### Formation energy, net spin moment per atom and volume per atom for crystals that contain phosphorus

The formation energy, net spin moment per atom and volume per atom given below for 13 crystals that contain phosphorus were obtained from PBE calculations performed with VASP 6.6.1. We note that the mean atomic mass follows from the composition and was not computed.

<table>
<tr><th>crystal</th><th>formation energy (eV/atom)</th><th>net moment per atom (μB)</th><th>mean atomic mass (u)</th><th>volume per atom (Å³)</th></tr>
<tr><td>Cd3Fe2As3P7 (R3m)</td><td>0.052</td><td>0.390</td><td>59.37</td><td>21.07</td></tr>
<tr><td>Zr9Mn4P (Cmcm)</td><td>-0.253</td><td>0.024</td><td>76.55</td><td>18.74</td></tr>
<tr><td>SrCo2P3 (P2_1/c)</td><td>-0.536</td><td>0.056</td><td>49.73</td><td>18.30</td></tr>
<tr><td>Ca2Ni4Cu2P5 (I4/mmm)</td><td>-0.677</td><td>0.000</td><td>45.91</td><td>14.25</td></tr>
<tr><td>Ca2Fe6P5 (I4/mmm)</td><td>-0.721</td><td>0.126</td><td>43.85</td><td>13.87</td></tr>
<tr><td>BaNi9P5 (P6_3/mmc)</td><td>-0.681</td><td>0.000</td><td>54.70</td><td>13.31</td></tr>
<tr><td>HfMn2P (I4_1/amd)</td><td>-0.766</td><td>0.000</td><td>79.84</td><td>13.26</td></tr>
<tr><td>Mg3Co11As6P (Pm)</td><td>-0.333</td><td>0.030</td><td>57.22</td><td>13.11</td></tr>
<tr><td>CoNi2P3 (Cmc2_1)</td><td>-0.494</td><td>0.000</td><td>44.87</td><td>12.20</td></tr>
<tr><td>Sc2Co12P7 (P-6)</td><td>-0.821</td><td>0.232</td><td>48.28</td><td>11.54</td></tr>
<tr><td>LiCoPO4 (R-3)</td><td>-1.833</td><td>0.000</td><td>22.98</td><td>11.47</td></tr>
<tr><td>Fe2Ni2SiP (Pmc2_1)</td><td>-0.459</td><td>0.462</td><td>48.02</td><td>11.10</td></tr>
<tr><td>Mn4CoPC2 (I4/mcm)</td><td>-0.041</td><td>0.000</td><td>41.71</td><td>9.06</td></tr>
</table>

For the crystals considered here, knowing the net spin moment per atom gives little indication of the formation energy.